Using the unnamed code and HSE06, I worked out the band gap and ionisation energy of 12 films that contain oxygen. The results are gathered in the table. I used crystal structures that had already been relaxed with r2SCAN.

| crystal | crystal structure | film | band gap (eV) | ionisation energy (eV) |
|---|---|---|---|---|
| KLaTiO4(100) | P4/nmm | 9.5 Å | 4.18 | 5.3 |
| ScInCu2O4(11-20) | P-3m1 | 4.9 Å | 1.63 | 4.9 |
| Ba2Sr2P2O(100) | I4/mmm | 12.1 Å | 0.35 | 2.4 |
| LuVO4(110) | I4_1/amd | 10.0 Å | 4.24 | 8.7 |
| TaCrO4(110) | I4_1md | 4.6 Å | 3.63 | 7.8 |
| CaRu2O6(11-20) | P-31m | 5.2 Å | 0.73 | 5.3 |
| NaCoO2(11-20) | R-3m | 10.1 Å | 2.53 | 4.9 |
| LiNbO2(11-20) | P6_3/mmc | 4.3 Å | 0.64 | 3.2 |
| ZrO2(101) | P4_2/nmc | 5.9 Å | 5.22 | 7.6 |
| HfO2(110) | P4_2/mnm | 6.9 Å | 5.59 | 8.5 |
| ZrTiO4(100) | Pmma | 3.9 Å | 4.55 | 8.1 |
| NbVO5(010) | Cm | 7.4 Å | 3.47 | 8.1 |

Crystals with a higher ionisation energy mostly turn out to have a larger band gap as well. The rule does not hold for NbVO5(010) compared with ZrO2(101). Its ionisation energy is higher (8.1 eV versus 7.6 eV), but its band gap is smaller (3.47 eV versus 5.22 eV). A second exception involves CaRu2O6(11-20) and NaCoO2(11-20): CaRu2O6(11-20) has the higher ionisation energy (5.3 eV against 4.9 eV), yet its band gap of 0.73 eV is smaller than the 2.53 eV of NaCoO2(11-20). The highest ionisation energy in the table belongs to LuVO4(110), at 8.7 eV, and the lowest to Ba2Sr2P2O(100), at 2.4 eV.